## Films that contain zinc: mean nearest-neighbour distance and band gap

What follows is a table of 12 films that contain zinc. The mean nearest-neighbour distance and band gap in it were calculated at the PBEsol level with VASP 6.6.1.

| crystal | crystal structure | film | mean nearest-neighbour distance (Å) | band gap (eV) |
|---|---|---|---|---|
| Mg3Zn2O5(100) | C2/m | 4.3 Å | 1.8856 | 0.00 |
| ZnGeN2(10-10) | R-3m | 5.1 Å | 1.9166 | 0.00 |
| Zn6TeSe3S2(100) | C2 | 6.0 Å | 2.3320 | 1.65 |
| ZnGaNi2(110) | P4/mmm | 8.1 Å | 2.4194 | 0.00 |
| ZnInNiSn(10-10) | – | 7 Å, In at the surface | 2.5128 | 0.00 |
| ZnNiSn2(10-10) | P-3m1 | 7.2 Å | 2.5225 | 0.00 |
| MgZnCdTe3(10-10) | P6_3mc | 7.7 Å | 2.6752 | 1.66 |
| CaHfZnIr(110) | F-43m | 9.4 Å | 2.6980 | 0.00 |
| MgScZnPt(110) | – | 9 Å, Mg at the surface | 2.7173 | 0.00 |
| Ti2Zn(001) | I4/mmm | 21.4 Å | 2.7175 | 0.00 |
| SrZn2Sb2(11-20) | P-3m1 | 9.0 Å | 2.7690 | 0.70 |
| La2ZnAu3(110) | – | 8 Å, Zn at the surface | 2.7834 | 0.00 |

Band gap and mean nearest-neighbour distance don't seem to be connected in any obvious way here. The mean nearest-neighbour distance ranges from 1.8856 Å for Mg3Zn2O5(100) up to 2.7834 Å for La2ZnAu3(110).